Computed density of states near the Fermi level and change in volume per atom of point defects in crystals that contain titanium

The table below gives the density of states near the Fermi level and change in volume per atom of 9 point defects in crystals that contain titanium, all calculated with r2SCAN in VASP 6.6.1.

```
crystal     crystal structure                      defect  DOS within 0.4 eV of the Fermi level (states/eV per atom)  change in volume (%)
Ti4Si3Ge                 Fmmm                    16.7% As                                                      0.550                   3.1
TiMo2                    Fmmm                      25% Zr                                                      0.909                   2.8
Ti3NbO8                  Cmmm  In-doped, cell of 24 atoms                                                      0.399                   2.6
Ti5Al10Ru                P4mm                      20% Hf                                                      0.469                   2.1
Zr4HfTi2N7                 Cm                     7.14% C                                                      0.343                   0.6
TiSi2                    Fddd                    12.5% Nb                                                      0.293                   0.5
TiMo3CN3                 P3m1                     16.7% W                                                      0.477                   0.3
HfTiN2                  P-3m1                    16.7% Ta                                                      0.364                  -0.7
TiTaAl6                P4/mmm  Si-doped, cell of 32 atoms                                                      0.261                  -0.8
```

As a tendency, a higher density of states near the Fermi level goes with a larger change in volume per atom. An exception is TiMo3CN3 with 16.7% W: its density of states near the Fermi level is higher than that of In-doped Ti3NbO8 (0.477 states/eV per atom against 0.399 states/eV per atom), yet its change in volume per atom is smaller (0.3 % against 2.6 %).

The same kind of exception occurs for HfTiN2 with 16.7% Ta and TiSi2 with 12.5% Nb. Although HfTiN2 with 16.7% Ta has the higher density of states near the Fermi level of the two (0.364 states/eV per atom against 0.293 states/eV per atom), its change in volume per atom is smaller: -0.7 % against 0.5 %. Close in density of states near the Fermi level (0.469 states/eV per atom for Ti5Al10Ru with 20% Hf, 0.477 states/eV per atom for TiMo3CN3 with 16.7% W), the two differ clearly in change in volume per atom: 2.1 % and 0.3 %.